Computed mean nearest-neighbour distance, density and band gap for crystals of space group C2 that contain tellurium

Listed below are 7 crystals of space group C2 that contain tellurium with their mean nearest-neighbour distance, density and band gap, all calculated with PBE using CP2K 2026.2.

```
crystal     mean nearest-neighbour distance (Å)  density (g/cm³)  band gap (eV)
ZnHg2Te3                                 2.7262             7.33           0.57
CdHg2Te3                                 2.7761             7.32           0.60
ZnCdHg4Te6                               2.7478             7.32           0.62
Cd6Te3Se2S                               2.7635             6.50           0.00
Sn3TeSeS                                 2.8905             5.58           0.00
Sn2TeS3                                  2.5149             3.78           1.26
Zr2TeS3                                  2.4792             3.27           1.18
```

Crystals with a larger band gap tend to have a smaller mean nearest-neighbour distance. The tendency does not hold for CdHg2Te3 and ZnHg2Te3. Although CdHg2Te3 has a larger band gap, 0.60 eV against 0.57 eV, its mean nearest-neighbour distance of 2.7761 Å is larger than the 2.7262 Å of ZnHg2Te3.